Band gap and effective hole mass of crystals that contain oxygen

We calculated the band gap and effective hole mass of 7 crystals that contain oxygen. The method was SCAN. The calculations ran in VASP. The structures used here come from an earlier relaxation with LDA. The mean atomic mass was not calculated. It is taken from the formula.

| crystal | mean atomic mass (u) | band gap (eV) | hole mass (mₑ) |
|---|---|---|---|
| VSbO5 (Amm2) | 36.1 | 0.62 | 2.533 |
| SrSnO3 (P4/mbm) | 50.9 | 2.63 | 0.991 |
| TiSiO4 (Cmmm) | 23.3 | 1.56 | 1.698 |
| SrHfO3 (P4/mbm) | 62.8 | 4.26 | 1.219 |
| Ta2O5 (Cmmm) | 63.1 | 2.61 | 2.109 |
| HfTiO4 (I-4m2) | 48.4 | 2.69 | 2.463 |
| Hf3SnO8 (P3m1) | 65.2 | 4.49 | 1.742 |

Hf3SnO8 has the largest band gap, with 4.49 eV. VSbO5 has the smallest, with 0.62 eV. The band gap and the mean atomic mass tend to rise together. There may be exceptions. The tendency does not hold for HfTiO4 and Ta2O5. The band gap of HfTiO4 is 2.69 eV, that of Ta2O5 is 2.61 eV. The mean atomic mass of HfTiO4 is 48.4 u, that of Ta2O5 is 63.1 u, so it is lower for HfTiO4. 3 crystals in the table contain hafnium. Their mean band gap is 3.81 eV. The mean for the others is 1.85 eV.